## Crystals that contain tellurium: calculated elastic constant C44 and shear modulus

For 11 crystals that contain tellurium, the elastic constant C44 and shear modulus were obtained from PET-OMat-S calculations in UPET and are collected in the following table.

```
crystal        structure  C44 (GPa)  shear modulus (GPa)
Na6GeTe            P-6m2        5.9                 6.55
InAuTe2              R3m        6.6                10.72
KNaTe             P4/nmm        9.2                 9.29
CdTe            wurtzite       10.9                12.80
Sn5Te4S           I4/mmm       12.3                21.44
Li2CdGeTe4         I-42m       15.0                11.81
Mg3SnTe2S2        P4/mmm       20.9                27.05
ZnTe         zinc blende       26.3                18.65
Fe2Te3             P-31c       44.2                38.69
Ge5Te3Se2           R-3m       47.8                30.08
Zr12MnNiTe4        P-62m       57.1                44.60
```

On the whole, crystals with a higher shear modulus are found to have a higher elastic constant C44. An exception is found for InAuTe2 and KNaTe. The shear modulus of InAuTe2 is higher (10.72 GPa against 9.29 GPa), yet its elastic constant C44 is lower (6.6 GPa against 9.2 GPa). Of all entries, Zr12MnNiTe4 shows the highest elastic constant C44 (57.1 GPa) and Na6GeTe the lowest (5.9 GPa). These calculations do not reveal whether each of the crystals can be produced. Several of them have so far been described only on paper.